Elastic constant C11, Young's modulus, elastic constant C44 and transverse speed of sound of selected crystals of two elements

Using VASP at the PBEsol level, the elastic constant C11, Young's modulus, elastic constant C44 and transverse speed of sound were obtained for 14 crystals of two elements. They are listed below.

\begin{tabular}{lrrrrr}
\hline
crystal & structure & C11 (GPa) & Young's modulus (GPa) & C44 (GPa) & transverse speed of sound (km/s) \\
\hline
CuBr & rock salt & 90 & 44 & 14.5 & 1.554 \\
In2Te5 & I4/m & 43 & 36 & 12.1 & 1.568 \\
GdBi & rock salt & 142 & 79 & 18.3 & 1.789 \\
Ga2Cu & CdI2 type & 112 & 90 & 50.1 & 2.096 \\
Cu7W & Fm-3m & 220 & 160 & 92.8 & 2.349 \\
PbO2 & Pa-3 & 215 & 157 & 67.8 & 2.410 \\
NdS & rock salt & 203 & 106 & 22.1 & 2.556 \\
NiAs & NiAs type & 215 & 144 & 65.1 & 2.589 \\
YNi2 & cubic Laves & 186 & 140 & 63.5 & 2.606 \\
TiGa & P4/mmm & 211 & 189 & 116.9 & 3.411 \\
Zn2C & antifluorite & 311 & 211 & 64.6 & 3.459 \\
NiRu & R-3m & 506 & 368 & 138.6 & 3.603 \\
Al2Fe & I4/mmm & 279 & 279 & 172.8 & 4.881 \\
CrSi2 & P6\_422 & 435 & 397 & 160.2 & 5.689 \\
\hline
\end{tabular}

The elastic constant C44 ranges from 12.1 GPa for In2Te5 to 172.8 GPa for Al2Fe. Where the Young's modulus is higher, the elastic constant C44 is mostly higher too. Compare Zn2C with Cu7W: the Young's modulus is 211 GPa and 160 GPa respectively, so Zn2C has the higher Young's modulus, yet its elastic constant C44 is lower (64.6 GPa against 92.8 GPa).